# Calculated minimum optical phonon frequency, longitudinal speed of sound and density for crystals of two elements

Using Quantum ESPRESSO and PBEsol, we determined the minimum optical phonon frequency, longitudinal speed of sound and density of 12 crystals of two elements. The table summarizes these results.

```json
[
  {"crystal": "CoSi", "structure": "P2_13", "min. optical phonon at Γ (cm⁻¹)": 200.9, "longitudinal speed of sound (km/s)": 7.7, "density (g/cm³)": 6.86},
  {"crystal": "Ba2Hg", "structure": "I4/mmm", "min. optical phonon at Γ (cm⁻¹)": 58.2, "longitudinal speed of sound (km/s)": 2.3, "density (g/cm³)": 6.17},
  {"crystal": "NiPd", "structure": "P4/mmm", "min. optical phonon at Γ (cm⁻¹)": 195.3, "longitudinal speed of sound (km/s)": 5.5, "density (g/cm³)": 10.85},
  {"crystal": "GaN", "structure": "P4_2/mnm", "min. optical phonon at Γ (cm⁻¹)": 75.9, "longitudinal speed of sound (km/s)": 7.1, "density (g/cm³)": 5.83},
  {"crystal": "SrSi2", "structure": "P4_132", "min. optical phonon at Γ (cm⁻¹)": 61.5, "longitudinal speed of sound (km/s)": 5.4, "density (g/cm³)": 3.50},
  {"crystal": "LaPt2", "structure": "cubic Laves", "min. optical phonon at Γ (cm⁻¹)": 59.1, "longitudinal speed of sound (km/s)": 4.2, "density (g/cm³)": 15.14},
  {"crystal": "ScAl2", "structure": "cubic Laves", "min. optical phonon at Γ (cm⁻¹)": 160.7, "longitudinal speed of sound (km/s)": 7.9, "density (g/cm³)": 3.09},
  {"crystal": "BeH2", "structure": "rutile", "min. optical phonon at Γ (cm⁻¹)": 255.2, "longitudinal speed of sound (km/s)": 12.7, "density (g/cm³)": 1.10},
  {"crystal": "CuIr", "structure": "P4/mmm", "min. optical phonon at Γ (cm⁻¹)": 175.6, "longitudinal speed of sound (km/s)": 4.8, "density (g/cm³)": 16.53},
  {"crystal": "SrSi2", "structure": "R-3m", "min. optical phonon at Γ (cm⁻¹)": 128.0, "longitudinal speed of sound (km/s)": 6.0, "density (g/cm³)": 3.28},
  {"crystal": "Fe3N", "structure": "P-6m2", "min. optical phonon at Γ (cm⁻¹)": 131.0, "longitudinal speed of sound (km/s)": 7.0, "density (g/cm³)": 8.35},
  {"crystal": "BaSe3", "structure": "P4/mbm", "min. optical phonon at Γ (cm⁻¹)": -80.8, "longitudinal speed of sound (km/s)": 3.8, "density (g/cm³)": 5.98}
]
```

The highest longitudinal speed of sound in the table was found for BeH2, at 12.7 km/s, and the lowest for Ba2Hg, at 2.3 km/s. A higher longitudinal speed of sound was, as a rule, accompanied by a higher minimum optical phonon frequency. One deviation concerned GaN and CuIr. Although GaN had the higher longitudinal speed of sound, with 7.1 km/s against 4.8 km/s, its minimum optical phonon frequency (75.9 cm⁻¹) was lower than that of CuIr (175.6 cm⁻¹). Imaginary phonon frequencies were listed as negative values in the table, and their presence showed that the structure was unstable in the form considered.